# Point defects in crystals that contain indium: distance to the site's neighbours, density of states near the Fermi level and change in volume per atom

We report here the distance to the site's neighbours, density of states near the Fermi level and change in volume per atom of 13 point defects in crystals that contain indium, each calculated with PBE in VASP.

```
crystal      crystal structure                                                              defect  mean distance to neighbours (Å)  DOS within 0.4 eV of the Fermi level (states/eV per atom)  change in volume (%)
InNi3Bi                  P-6m2                                          Ga-doped, cell of 30 atoms                             2.65                                                      0.696                  −1.1
LuInAu2                Heusler                                                              25% Al                             2.87                                                      0.381                  −1.9
Zn5In                      R32                                          Ga-doped, cell of 24 atoms                             2.87                                                      0.275                   1.2
InBP2                      R3m  Si-doped, −1% biaxial strain in the (0001) plane, cell of 28 atoms                             2.20                                                      0.124                   0.6
InTl                      R-3m                                                            12.5% Cd                             3.41                                                      0.490                  −1.9
GaInTe2                   R-3m                                                              25% As                             2.82                                                      0.318                  −7.0
Ga3InSb2As2                R3m                                                             12.5% N                             2.20                                                      0.122                  −3.3
Sc3InN                  P4/mmm                    16.7% O, −0.5% biaxial strain in the (001) plane                             2.25                                                      0.494                  −0.1
InAg5Sn2                  Pmm2                                                              25% Ga                             2.98                                                      0.309                  −2.2
In2AsN                    P3m1                                                              25% Cd                             2.23                                                      0.242                  −2.8
MgIn3Pt2                   R3m                                          Pd-doped, cell of 24 atoms                             2.78                                                      0.380                   0.0
Mn2AlInGe2                P4mm                                                              25% Si                             2.68                                                      0.526                  −2.2
InAuSb2                    R3m                                          Sn-doped, cell of 28 atoms                             2.86                                                      0.599                   0.0
```

The change in volume per atom and the density of states near the Fermi level do not appear to be related in any systematic way here. Among the crystals listed, the largest change in volume per atom is found for Ga-doped Zn5In, at 1.2 %, while GaInTe2 with 25% As has the smallest, at −7.0 %.